Surface energy and mean nearest-neighbour distance of films with (001) faces

Calculated with LDA in GPAW, the surface energy and mean nearest-neighbour distance of 11 films with (001) faces are summarized in the following table.

\begin{tabular}{lrrrr}
\hline
crystal & crystal structure & film & surface energy (J/m²) & mean nearest-neighbour distance (Å) \\
\hline
SiO2(001) & P4\_12\_12 & 8.6 Å & 2.244 & 1.5919 \\
MgO(001) & rock salt & 8.3 Å & 1.156 & 2.0744 \\
RuGe(001) & P2\_13 & 4.8 Å & 1.622 & 2.3716 \\
LiBeAs(001) & P4/nmm & 18.2 Å & 0.415 & 2.4084 \\
MnSe(001) & rock salt & 12.8 Å & 0.466 & 2.5074 \\
MoSi2(001) & I4/mmm & 11.7 Å & 2.670 & 2.5275 \\
LiBr(001) & rock salt & 8.1 Å & 0.221 & 2.6086 \\
CdS(001) & rock salt & 16.2 Å & 0.481 & 2.6346 \\
Pt(001) & fcc & 7.8 Å & 2.397 & 2.7066 \\
Al(001) & fcc & 16.1 Å & 1.165 & 2.8003 \\
SrS(001) & rock salt & 14.8 Å & 0.511 & 2.9309 \\
\hline
\end{tabular}

MoSi2(001) shows the highest surface energy in the set, 2.670 J/m², and LiBr(001) the lowest, 0.221 J/m². For these crystals, knowing the mean nearest-neighbour distance gives little indication of the surface energy. RuGe(001) and LiBeAs(001) have nearly the same mean nearest-neighbour distance (2.3716 Å and 2.4084 Å) but clearly different surface energies (1.622 J/m² and 0.415 J/m²).